Calculated maximum gap near the Fermi level, outward shift of the neighbours and maximum shift of a host atom of point defects in crystals that contain cadmium

Below are the maximum gap near the Fermi level, outward shift of the neighbours and maximum shift of a host atom of 10 point defects in crystals that contain cadmium, each obtained from a PBEsol calculation in Quantum ESPRESSO 7.5.

| crystal | crystal structure | defect | max. gap near the Fermi level (eV) | mean outward shift of neighbours (Å) | max. shift of a host atom (Å) |
|---|---|---|---|---|---|
| ZnCdSe2 | R3m | Zn vacancy, cell of 27 atoms | 0.9 | −0.08 | 0.271 |
| Cd2HgS3 | P3m1 | Cd vacancy (site 1 of 4), cell of 35 atoms | 0.4 | −0.13 | 0.233 |
| ZnCd3S4 | Cm | Zn-on-Cd antisite (site 1 of 3), cell of 32 atoms | 1.2 | −0.15 | 0.181 |
| MgCdHgTe3 | Imm2 | Hg vacancy, cell of 29 atoms | 0.8 | −0.33 | 0.366 |
| ZnCd2Te3 | I-4m2 | Zn-on-Cd antisite, cell of 30 atoms | 0.7 | −0.15 | 0.157 |
| CdZnS2 | R3m | Zn-on-S antisite (next to 3 Cd and 1 Zn), cell of 28 atoms | 1.3 | −0.05 | 0.545 |
| Cd2SeS | P3m1 | S-on-Se antisite, cell of 36 atoms | 0.7 | −0.09 | 0.102 |
| Mg2Cd2Te3S | Pmm2 | Cd vacancy (next to 4 Te), cell of 31 atoms | 1.0 | −0.38 | 0.412 |
| Cd2HgTe3 | I-4m2 | Te vacancy (next to 2 Cd and 2 Hg), cell of 29 atoms | 0.5 | −0.13 | 0.953 |
| ZnCdO2 | P3m1 | O vacancy (next to 1 Cd and 3 Zn), cell of 31 atoms | 0.6 | −0.10 | 0.470 |

In this set, the outward shift of the neighbours is no guide to the maximum shift of a host atom. The S-on-Se antisite in Cd2SeS sits at the bottom in maximum shift of a host atom with 0.102 Å. The Te vacancy in Cd2HgTe3 sits at the top with 0.953 Å.